**Crystals that contain nitrogen: minimum optical phonon frequency, shear modulus and formation energy**

For 9 crystals that contain nitrogen, the minimum optical phonon frequency, shear modulus and formation energy were calculated with SevenNet-l3i5 using SevenNet, and the results are given below.

```
crystal      structure  min. optical phonon at Γ (cm⁻¹)  shear modulus (GPa)  formation energy (eV/atom)
In8SbN7             Cm                             29.9                30.75                       0.183
Hf4AlN3       P6_3/mmc                             26.3                70.05                      -1.464
Zr3Si3N8            R3                            118.5                71.71                      -1.111
Y6AlN7            C2/m                           -310.5                94.42                      -1.523
Si3Ge3N8            C2                            170.5               119.04                      -0.531
Zr2Hf3N5          Immm                             86.2               121.21                      -1.765
Zr3Hf2Ti3N8       P2/m                             89.4               124.59                      -1.721
Zr2HfCN2          Immm                            118.4               129.94                      -1.509
ZrHfN2           P-6m2                            147.7               134.13                      -1.721
```

- In general, a higher shear modulus goes with a lower formation energy in this table, although the relation does not hold for every pair.
- An exception to this tendency is Si3Ge3N8: its shear modulus is higher than that of Hf4AlN3 (119.04 GPa against 70.05 GPa), yet its formation energy is higher (-0.531 eV/atom against -1.464 eV/atom).
- An additional exception is observed when Zr2HfCN2 is compared with Zr2Hf3N5. The shear modulus of Zr2HfCN2 is higher (129.94 GPa against 121.21 GPa), whereas its formation energy (-1.509 eV/atom) is higher than that of Zr2Hf3N5 (-1.765 eV/atom).
- A mean shear modulus of 116.32 GPa is obtained for the 5 crystals that contain zirconium, compared with 78.56 GPa for the others.
- Si3Ge3N8 and Zr2Hf3N5 have nearly the same shear modulus (119.04 GPa and 121.21 GPa), but clearly different values of the formation energy (-0.531 eV/atom and -1.765 eV/atom).
- The highest shear modulus in the table is found for ZrHfN2 (134.13 GPa), the lowest for In8SbN7 (30.75 GPa).

It should be understood that a negative frequency in the table represents an imaginary one. Such a mode shows that the structure, as given, is not stable.